This table gives calculated band gap and ionisation energy for 14 films that contain indium. The calculations used HSE03 and were run in VASP. Relaxation of the structures was done separately, with r2SCAN.

| crystal | crystal structure | film | band gap (eV) | ionisation energy (eV) |
|---|---|---|---|---|
| AlGaIn3P5(11-20) | R3m | 4.0 Å | 2.47 | 5.9 |
| Sc3InN4(100) | I4/mmm | 9.0 Å | 2.15 | 4.4 |
| GaIn2SbAs2(100) | Imm2 | 4.3 Å | 1.91 | 5.3 |
| Al2InSb3(010) | Imm2 | 13.3 Å | 1.03 | 5.0 |
| InSb(11-20) | wurtzite | 4.6 Å | 1.82 | 5.3 |
| Sc5InN6(100) | C2/m | 14.3 Å | 0.99 | 3.8 |
| InAs(001) | Pa-3 | 3.8 Å | 2.19 | 5.6 |
| Al2In3As5(11-20) | R3m | 4.2 Å | 2.21 | 5.7 |
| In5Sb3P2(100) | Imm2 | 6.6 Å | 0.77 | 5.1 |
| NbInO4(001) | P2/c | 7.7 Å | 3.82 | 7.5 |
| CuInS2(110) | I-42d | 9.7 Å | 1.50 | 5.7 |
| GaIn2Sb3(010) | Imm2 | 20.3 Å | 0.65 | 4.7 |
| Ga2InAs3(010) | Imm2 | 12.5 Å | 1.22 | 5.2 |
| Al3GaInP5(11-20) | R3m | 3.9 Å | 2.69 | 6.2 |

The range of ionisation energy runs from 3.8 eV for Sc5InN6(100) up to 7.5 eV for NbInO4(001). Ordering the crystals by rising band gap puts them roughly in order of rising ionisation energy too. Sc3InN4(100) and Ga2InAs3(010) go against this. Sc3InN4(100) has the larger band gap (2.15 eV against 1.22 eV), yet its ionisation energy is lower (4.4 eV against 5.2 eV). GaIn2SbAs2(100) and CuInS2(110) break the pattern too. With 1.91 eV, GaIn2SbAs2(100) has the larger band gap of the two, while CuInS2(110) has 1.50 eV. Even so, GaIn2SbAs2(100) has the lower ionisation energy: 5.3 eV, compared with 5.7 eV for CuInS2(110).